Calculations with EAM in LAMMPS gave the longitudinal speed of sound and maximum zone-centre phonon frequency without LO shift of 10 crystals that contain platinum, which are listed here.

```
crystal      structure  longitudinal speed of sound (km/s)  max. phonon at Γ, no LO shift (cm⁻¹)
AgPtMo6           Pm-3                                 5.9                                331.97
Ti2Al5Pt            P2                                 5.2                                326.18
CoNi2Pt            R3m                                 4.5                                298.61
CoPt         NiAs type                                 4.4                                253.93
Fe7PdPt8          Cmmm                                 4.3                                239.55
Ag2Pt3            C2/m                                 4.2                                198.26
Fe6Co2NiPt3       Amm2                                 4.2                                277.31
Cu2AgPt             P2                                 3.8                                248.09
Ta3Pt            Pm-3n                                 3.8                                213.47
AgAu2Pt          P-6m2                                 3.3                                140.87
```

The maximum zone-centre phonon frequency without LO shift and the longitudinal speed of sound generally rise together across the table. The tendency does not hold for Cu2AgPt and Ag2Pt3. Although Cu2AgPt has the higher maximum zone-centre phonon frequency without LO shift, 248.09 cm⁻¹ compared with 198.26 cm⁻¹, its longitudinal speed of sound of 3.8 km/s is lower than the 4.2 km/s of Ag2Pt3. AgPtMo6 shows the highest longitudinal speed of sound, 5.9 km/s, while AgAu2Pt shows the lowest longitudinal speed of sound, 3.3 km/s.